### Computed volume per atom and density across crystals of space group P-6m2 that contain rhenium

Table of volume per atom and density, calculated with PET-OMAD-S in UPET, covering 8 crystals of space group P-6m2 that contain rhenium. The mean atomic mass is not a calculated result but follows from the formula.

| crystal | volume per atom (Å³) | density (g/cm³) | mean atomic mass (u) |
|---|---|---|---|
| Pt9Re | 15.02 | 21.475 | 194.2 |
| Os7Re | 13.94 | 22.593 | 189.7 |
| OsRe7 | 14.46 | 21.442 | 186.7 |
| Re3W | 14.91 | 20.671 | 185.6 |
| Re6WMo | 14.85 | 19.521 | 174.6 |
| Re3Mo | 14.80 | 18.362 | 163.6 |
| RuRe | 13.93 | 17.120 | 143.6 |
| Re3N | 12.09 | 19.664 | 143.2 |

Of all entries, Os7Re shows the highest density (22.593 g/cm³) and RuRe the lowest (17.120 g/cm³). Most crystals with a higher density have a higher mean atomic mass too, but the trend is not strict. The trend fails for Re3N and Re3Mo. Although the density of Re3N is higher (19.664 g/cm³, against 18.362 g/cm³), its mean atomic mass is lower, at 143.2 u against 163.6 u. Why Re3Mo is less dense than Re3N despite its heavier atoms: each atom takes up more space (14.80 Å³ against 12.09 Å³). Since density is mass over volume per atom, that accounts for it.